Maximum atomic spin moment and gap between filled and empty levels in a set of point defects in crystals that contain tin

Here are maximum atomic spin moment and gap between filled and empty levels for 6 point defects in crystals that contain tin. Every value was calculated with LDA, using GPAW. All calculations start from structures already relaxed with r2SCAN.

```
crystal,crystal structure,defect,max. spin moment of an atom (μB),gap between filled and empty levels (eV)
SnSiO4,Cmmm,"Si vacancy, cell of 23 atoms",0.36,0.00
Si3Ge2SnN8,C2,"Si vacancy (site 2 of 2), cell of 27 atoms",0.30,0.00
Hf2GeSnO8,Pmmm,"Hf vacancy (site 2 of 3), cell of 23 atoms",0.37,0.00
Al2Ga2SnO8,C2/m,"Ga vacancy, cell of 38 atoms",0.47,0.04
Si2GeSnO8,P1,"Al-doped, cell of 24 atoms",0.19,0.08
Mg2Sn3O8,P6_3mc,"Mg vacancy (4-fold site), cell of 25 atoms",0.36,0.15
```

Comparing maximum atomic spin moment with gap between filled and empty levels across the table, I don't see a clear pattern.